None of the numbers below were measured. The net spin moments per atom of these 11 crystals that contain vanadium were calculated with AM05 in SIESTA. The mean atomic mass is not a calculated result. It follows directly from each crystal's formula.

| crystal | structure | mean atomic mass (u) | net moment per atom (μB) |
|---|---|---|---|
| VBO3 | R-3c | 21.9 | 0.40 |
| HfTi2VN4 | P2/m | 47.6 | 0.02 |
| TaVSe5 | P2/m | 89.5 | 0.08 |
| VFe | CsCl type | 53.4 | 0.37 |
| V3SnO8 | Immm | 33.3 | 0.25 |
| ZrTi2TaVN5 | Imm2 | 48.9 | 0.00 |
| V2HgP4O14 | P-1 | 31.0 | 0.14 |
| HfTiV2S8 | Cmm2 | 48.7 | 0.06 |
| HfTiV2Se8 | Cmm2 | 80.0 | 0.16 |
| HfTiV2O8 | Cmm2 | 38.0 | 0.17 |
| TaVO4 | P-4m2 | 49.3 | 0.33 |

Whatever the mean atomic mass, the net spin moment per atom seems to go its own way in this table. On average, the net spin moment per atom is 0.08 μB for the 5 crystals that contain titanium and 0.26 μB for the others.

Take ZrTi2TaVN5 and TaVO4. Their mean atomic masses are almost equal, at 48.9 u and 49.3 u, while their net spin moments per atom, at 0.00 μB and 0.33 μB, are clearly different. Of all the crystals here, VBO3 has the largest net spin moment per atom (0.40 μB) and ZrTi2TaVN5 the smallest (0.00 μB).